**Computed Fermi velocity, density of states near the Fermi level and volume per atom of selected crystals of two elements**

For 7 crystals of two elements, the Fermi velocity, density of states near the Fermi level and volume per atom were calculated with PBEsol using VASP, and the results are given below.

```json
[
  {"crystal": "CoB", "structure": "CsCl type", "mean Fermi velocity (×10⁵ m/s)": 3.02, "DOS within 0.2 eV of the Fermi level (states/eV per atom)": 0.413, "volume per atom (Å³)": 7.414},
  {"crystal": "AlHg", "structure": "WC type", "mean Fermi velocity (×10⁵ m/s)": 12.89, "DOS within 0.2 eV of the Fermi level (states/eV per atom)": 0.409, "volume per atom (Å³)": 20.059},
  {"crystal": "AgPd", "structure": "WC type", "mean Fermi velocity (×10⁵ m/s)": 6.80, "DOS within 0.2 eV of the Fermi level (states/eV per atom)": 0.472, "volume per atom (Å³)": 15.489},
  {"crystal": "BiP", "structure": "WC type", "mean Fermi velocity (×10⁵ m/s)": 8.30, "DOS within 0.2 eV of the Fermi level (states/eV per atom)": 0.475, "volume per atom (Å³)": 24.149},
  {"crystal": "NbRu", "structure": "Cmmm", "mean Fermi velocity (×10⁵ m/s)": 4.50, "DOS within 0.2 eV of the Fermi level (states/eV per atom)": 1.198, "volume per atom (Å³)": 15.414},
  {"crystal": "NiPd", "structure": "I4_1/amd", "mean Fermi velocity (×10⁵ m/s)": 2.53, "DOS within 0.2 eV of the Fermi level (states/eV per atom)": 1.580, "volume per atom (Å³)": 12.622},
  {"crystal": "Zn3Mo", "structure": "Cu3Au type", "mean Fermi velocity (×10⁵ m/s)": 5.02, "DOS within 0.2 eV of the Fermi level (states/eV per atom)": 0.253, "volume per atom (Å³)": 13.814}
]
```

Crystals with a larger volume per atom mostly have a higher Fermi velocity as well. The tendency does not hold for BiP and AlHg. Although the volume per atom of BiP is larger (24.149 Å³ against 20.059 Å³), its Fermi velocity is lower (8.30 ×10⁵ m/s against 12.89 ×10⁵ m/s). The volume per atom of BiP, 24.149 Å³, is the largest value in the table, and that of CoB, 7.414 Å³, is the smallest.